**Calculated effective electron mass, volume per atom and band gap for crystals that contain magnesium**

The table below lists effective electron mass, volume per atom and band gap for 14 crystals that contain magnesium, calculated with PBEsol+U in VASP. The mean atomic mass is fixed by the formula and is not an output of the calculations. Calculations of this kind do not show whether all of these crystals can be made. Some of them exist only on paper.

| crystal | structure | electron mass (mₑ) | mean atomic mass (u) | volume per atom (Å³) | band gap (eV) |
|---|---|---|---|---|---|
| Mg2ZnHgTe4 | I-42m | 0.104 | 103.12 | 32.105 | 1.1 |
| MgZnO2 | P-6m2 | 0.278 | 30.42 | 10.575 | 2.2 |
| Mg2ZnHgTeS3 | Cm | 0.162 | 67.30 | 24.318 | 1.3 |
| MgCd3Se2S2 | P3m1 | 0.122 | 72.95 | 26.014 | 1.0 |
| Mg2ZnHgTe2S2 | Fmm2 | 0.137 | 79.24 | 26.778 | 1.0 |
| Mg2ZnCdO4 | P3m1 | 0.247 | 36.30 | 12.704 | 1.0 |
| Mg2ZnHgS4 | I-42m | 0.194 | 55.35 | 22.125 | 1.8 |
| Cs2MgZnF6 | Fm-3m | 0.460 | 46.95 | 14.486 | 5.7 |
| Mg3Sn2O5 | I4/mmm | 0.272 | 39.03 | 13.824 | 1.0 |
| MgCr4CdSe8 | F-43m | 0.444 | 69.75 | 22.291 | 0.4 |
| MgZnCdO3 | Cm | 0.210 | 41.68 | 12.686 | 1.1 |
| Mg4CdSe4S | Imm2 | 0.185 | 55.76 | 25.831 | 2.0 |
| MgMnTeSe | Pmm2 | 0.146 | 71.45 | 29.246 | 1.2 |
| Mg3Cd2O5 | I4/mmm | 0.225 | 37.77 | 11.171 | 0.8 |

Broadly, a higher mean atomic mass comes with a larger volume per atom in this table, although the pattern is not strict. The tendency does not hold for MgCr4CdSe8 and Mg4CdSe4S. Although MgCr4CdSe8 has the higher mean atomic mass, 69.75 u compared with 55.76 u, its volume per atom of 22.291 Å³ is smaller than the 25.831 Å³ of Mg4CdSe4S. Of all entries, Mg2ZnHgTe4 shows the largest volume per atom (32.105 Å³) and MgZnO2 the smallest (10.575 Å³).